## Calculated density, net spin moment per atom and mean nearest-neighbour distance of crystals of three elements

All values below come from r2SCAN calculations in VASP and give the density, net spin moment per atom and mean nearest-neighbour distance of 6 crystals of three elements.

```
crystal           density (g/cm³)  net moment per atom (μB)  mean nearest-neighbour distance (Å)
MnCdSe2 (Cm)                5.000                       0.0                                 2.57
HfAlCo2 (P4/mmm)            9.898                       0.3                                 2.58
NbVSe4 (P2_1/c)             5.964                       0.3                                 2.53
NbCrO4 (I-4m2)              4.820                       0.5                                 1.98
K2CoF6 (Fm-3m)              3.122                       0.6                                 2.08
CaMnO2 (Pmmm)               4.261                       1.2                                 2.26
```

The mean nearest-neighbour distance ranges from 1.98 Å for NbCrO4 to 2.58 Å for HfAlCo2. Crystals with a larger mean nearest-neighbour distance tend to have a higher density as well. Compare MnCdSe2 with NbVSe4: the mean nearest-neighbour distance of MnCdSe2 is larger at 2.57 Å (against 2.53 Å), but its density of 5.000 g/cm³ is lower than the 5.964 g/cm³ of NbVSe4. With almost equal mean nearest-neighbour distances (2.57 Å and 2.58 Å), MnCdSe2 and HfAlCo2 still differ clearly in density: 5.000 g/cm³ against 9.898 g/cm³.